**Computed elastic constant C11, Poisson's ratio, band gap and elastic constant C44 for crystals that contain tin**

In this section I turn to 6 crystals that contain tin. Their elastic constant C11, Poisson's ratio, band gap and elastic constant C44, as listed below, come from calculations with rev-vdW-DF2 that I carried out in CP2K.

```
crystal                C11 (GPa)  Poisson's ratio  band gap (eV)  C44 (GPa)
SnC (zinc blende)            188            0.201           1.14      113.7
GeSn (zinc blende)            68            0.243           0.00       33.7
Sn3N4 (I-43d)                123            0.287           0.40       79.0
ScAuSn (half-Heusler)        138            0.287           0.21       55.5
LaSn3 (Cu3Au type)            72            0.307           0.00       31.4
Pd3Sn (Cu3Au type)           205            0.334           0.00       67.3
```

I find that band gap and elastic constant C44 tend to rise together: where the band gap is larger, the elastic constant C44 is usually higher as well. Consider ScAuSn and Pd3Sn. The band gap is 0.21 eV for ScAuSn and 0.00 eV for Pd3Sn, so ScAuSn has the larger band gap. Its elastic constant C44, however, is lower: 55.5 GPa, as against 67.3 GPa.